## Computed density and lattice parameter a for crystals with the bcc structure

For this sheet I ran HSE06 calculations in VASP 6.6.1 on 13 crystals with the bcc structure. The table gives the resulting density and lattice parameter a.

```
crystal	density (g/cm³)	a (Å)
Ta	16.40	3.32
Pt	21.10	3.13
Ni	8.90	2.80
Al	2.66	3.23
W	19.48	3.15
Ti	4.60	3.26
Sb	7.94	3.71
V	6.35	2.99
Pb	10.70	4.01
Bi	11.48	3.92
Au	18.49	3.28
Nb	8.87	3.26
Hf	13.55	3.52
```

- The lattice parameter a and the density do not appear to be related in any clear way here.
- For Au the lattice parameter a is 3.28 Å, for Nb it is 3.26 Å, nearly the same value. The density, in contrast, is 18.49 g/cm³ for Au and 8.87 g/cm³ for Nb.
- The lattice parameter a ranges from 2.80 Å for Ni up to 4.01 Å for Pb.